Below are the surface energy and mean nearest-neighbour distance of 6 films with (311) faces. All values were calculated at the r2SCAN level with the unnamed code.

<table>
<tr><th>crystal</th><th>crystal structure</th><th>film</th><th>surface energy (J/m²)</th><th>mean nearest-neighbour distance (Å)</th></tr>
<tr><td>MoO2(311)</td><td>fluorite</td><td>8.9 Å</td><td>2.108</td><td>1.997</td></tr>
<tr><td>Al2Pt(311)</td><td>antifluorite</td><td>7.1 Å</td><td>1.854</td><td>2.463</td></tr>
<tr><td>Mg2Si(311)</td><td>antifluorite</td><td>5.7 Å</td><td>1.320</td><td>2.526</td></tr>
<tr><td>Cu2O(311)</td><td>Pn-3m</td><td>7.6 Å</td><td>1.298</td><td>1.832</td></tr>
<tr><td>CuAu3(311)</td><td>Cu3Au type</td><td>3.6 Å</td><td>1.050</td><td>2.660</td></tr>
<tr><td>SrF2(311)</td><td>fluorite</td><td>10.6 Å</td><td>0.996</td><td>2.372</td></tr>
</table>

Cu2O(311) shows the smallest mean nearest-neighbour distance (1.832 Å), and CuAu3(311) the largest (2.660 Å). Comparing the mean nearest-neighbour distance with the surface energy across the table, no consistent relation emerges.